Calculated density, volume per atom and formation energy of crystals that contain germanium

Calculations with LDA, run in SIESTA, supplied the density, volume per atom and formation energy of the 15 crystals that contain germanium collected in the table below. Unlike the other columns, the mean atomic mass needs no calculation of this kind, since it comes straight from the formula.

| crystal | density (g/cm³) | volume per atom (Å³) | formation energy (eV/atom) | mean atomic mass (u) |
|---|---|---|---|---|
| Ti3Co3SiGe2 (P-6) | 7.1 | 12.785 | -0.7560 | 54.86 |
| ScCo6Ge6 (P6/mmm) | 8.5 | 12.470 | -0.4362 | 64.18 |
| ScGe3BiTe6 (R3m) | 6.6 | 28.290 | -0.3515 | 112.49 |
| Ge5TeSe4 (C2/m) | 6.0 | 22.454 | -0.2431 | 80.66 |
| ZnAu2GeSe2S2 (Fmm2) | 7.0 | 22.325 | -0.1411 | 94.25 |
| GePbCO (P3m1) | 8.1 | 15.759 | -0.0859 | 76.96 |
| ZnGeAs2 (I-42d) | 5.3 | 22.350 | -0.0698 | 71.96 |
| NaGe2 (CdI2 type) | 4.2 | 22.432 | -0.0503 | 56.08 |
| Ge3Sn (P-4m2) | 5.5 | 25.498 | 0.0381 | 84.15 |
| Ge2Sn (I4_1/amd) | 5.5 | 26.483 | 0.0415 | 87.99 |
| Al3Ge (P6_3/mmc) | 3.9 | 16.426 | 0.1000 | 38.39 |
| Al6SiGe (P-6m2) | 3.4 | 15.871 | 0.1034 | 32.83 |
| GePb (R-3m) | 8.9 | 26.189 | 0.1805 | 139.91 |
| SiGe2Pb (P3m1) | 6.1 | 25.899 | 0.2500 | 95.14 |
| Si7Ge3PbC5 (Pm) | 5.0 | 14.292 | 0.2614 | 42.61 |

The volume per atom spans a range from 12.470 Å³ for ScCo6Ge6 up to 28.290 Å³ for ScGe3BiTe6. There is a general trend linking the two properties. Crystals whose volume per atom is larger mostly have a mean atomic mass that is higher too. Al3Ge and ScCo6Ge6 go against the tendency: Al3Ge has the larger volume per atom of the two (16.426 Å³ against 12.470 Å³), while its mean atomic mass is lower (38.39 u against 64.18 u). With a volume per atom of 26.189 Å³ for GePb and 25.899 Å³ for SiGe2Pb, the two crystals are nearly matched, but their mean atomic mass is not, at 139.91 u and 95.14 u.

The calculations leave aside whether these crystals can all be synthesised, and indeed some of them are known only on paper.